Below you'll find the mean nearest-neighbour distance and band gap of 8 crystals of two elements. Everything was calculated in VASP 6.6.1 at the HSE06+D3 level. The mean atomic mass is fixed by the formula alone and isn't an output of the calculations.

| crystal | mean nearest-neighbour distance (Å) | band gap (eV) | mean atomic mass (u) |
|---|---|---|---|
| Al2Te5 (C2/m) | 2.65 | 1.460 | 98.9 |
| SO2 (Aea2) | 1.42 | 4.542 | 21.4 |
| H4C5 (P2_1/c) | 1.12 | 3.997 | 7.1 |
| InS (P6_3/mmc) | 2.52 | 1.776 | 73.4 |
| MgSe (rock salt) | 2.71 | 2.684 | 51.6 |
| Sb2Se3 (P-3m1) | 2.81 | 0.570 | 96.1 |
| InTe (R3m) | 2.81 | 1.020 | 121.2 |
| CO2 (Pbcn) | 1.16 | 8.348 | 14.7 |

Mean atomic mass and band gap mostly pull in opposite directions in this table. It doesn't hold for Al2Te5 compared with Sb2Se3. Its mean atomic mass is higher (98.9 u against 96.1 u), yet its band gap, at 1.460 eV, is larger than that of Sb2Se3, at 0.570 eV. Of all the crystals listed, CO2 comes out with the largest band gap, 8.348 eV, while Sb2Se3 has the smallest, 0.570 eV.